This report covers 13 crystals that contain indium. Their volume per atom, Poisson's ratio and bulk modulus were obtained from SevenNet-0 calculations carried out with SevenNet 0.13.0.

```json
[
  {"crystal": "Al2Ga3InN6 (P3m1)", "volume per atom (Å³)": 12.0, "Poisson's ratio": 0.293, "bulk modulus (GPa)": 175.1},
  {"crystal": "YScInN3 (Imm2)", "volume per atom (Å³)": 13.2, "Poisson's ratio": 0.293, "bulk modulus (GPa)": 165.8},
  {"crystal": "GaIn4AsP4 (R3m)", "volume per atom (Å³)": 25.9, "Poisson's ratio": 0.305, "bulk modulus (GPa)": 53.3},
  {"crystal": "In2AsP (P-4m2)", "volume per atom (Å³)": 27.7, "Poisson's ratio": 0.308, "bulk modulus (GPa)": 50.2},
  {"crystal": "Ga2In2SbP3 (Cm)", "volume per atom (Å³)": 25.6, "Poisson's ratio": 0.324, "bulk modulus (GPa)": 49.0},
  {"crystal": "Mg3In2GeO8 (Cm)", "volume per atom (Å³)": 12.1, "Poisson's ratio": 0.326, "bulk modulus (GPa)": 132.6},
  {"crystal": "ScInN2 (Pmn2_1)", "volume per atom (Å³)": 15.4, "Poisson's ratio": 0.341, "bulk modulus (GPa)": 129.0},
  {"crystal": "In3SbO6 (R3)", "volume per atom (Å³)": 13.7, "Poisson's ratio": 0.344, "bulk modulus (GPa)": 119.2},
  {"crystal": "La3In4BiO12 (Pm)", "volume per atom (Å³)": 14.4, "Poisson's ratio": 0.344, "bulk modulus (GPa)": 133.8},
  {"crystal": "AlGaIn2Sb4 (Cm)", "volume per atom (Å³)": 33.3, "Poisson's ratio": 0.347, "bulk modulus (GPa)": 38.9},
  {"crystal": "In5Sb2P3 (I-4m2)", "volume per atom (Å³)": 30.3, "Poisson's ratio": 0.348, "bulk modulus (GPa)": 42.7},
  {"crystal": "Sc9In2SnB3 (P-3m1)", "volume per atom (Å³)": 20.6, "Poisson's ratio": 0.401, "bulk modulus (GPa)": 72.4},
  {"crystal": "Zr3AlIn2 (P4/mmm)", "volume per atom (Å³)": 21.4, "Poisson's ratio": 0.404, "bulk modulus (GPa)": 96.4}
]
```

Sorted from the highest bulk modulus to the lowest bulk modulus, the list starts with Al2Ga3InN6 at 175.1 GPa and ends with AlGaIn2Sb4 at 38.9 GPa. A smaller volume per atom is usually found in the crystals with a higher bulk modulus, although not in every case. An example that breaks the trend is YScInN3, which has a higher bulk modulus than Mg3In2GeO8 (165.8 GPa and 132.6 GPa) but a volume per atom that is larger (13.2 Å³ and 12.1 Å³). The 3 crystals that contain nitrogen have a mean bulk modulus of 156.6 GPa, the others one of 78.9 GPa.